# Ionisation energy and band gap of films that contain oxygen

Here we look at 10 films that contain oxygen. For each of them the table gives the ionisation energy and band gap, calculated with r2SCAN+rVV10 in VASP 6.6.1. These calculations start from structures that had been relaxed with PBE, not with the method used for the values themselves.

```
crystal	crystal structure	film	ionisation energy (eV)	band gap (eV)
GeO2(0001)	P3_121	7.7 Å	8.66	3.02
TiSiO4(100)	Cmmm	12.6 Å	8.01	1.76
Al2O3(100)	C2/m	17.4 Å	7.21	4.91
SnO2(001)	rutile	9.7 Å	6.87	0.91
Ti2SO3(100)	–	9 Å, S at the surface	6.55	0.35
MgTi2O5(001)	Cmcm	10.1 Å	6.44	2.62
Hf2SeO3(100)	–	10 Å, Se at the surface	5.60	0.59
ZrO2(100)	P4_2/nmc	5.4 Å	5.20	3.11
Cu2O(111)	Pn-3m	12.5 Å	4.92	0.60
ZrTiO4(001)	P2_1	15.4 Å	4.41	2.98
```

If we compare the ionisation energy with the band gap, no clear pattern appears in this set of crystals. Of all the crystals listed, GeO2(0001) has the highest ionisation energy, at 8.66 eV. The lowest ionisation energy belongs to ZrTiO4(001), at 4.41 eV. Ti2SO3(100) and MgTi2O5(001) have nearly the same ionisation energy (6.55 eV and 6.44 eV), but clearly different band gaps: 0.35 eV and 2.62 eV.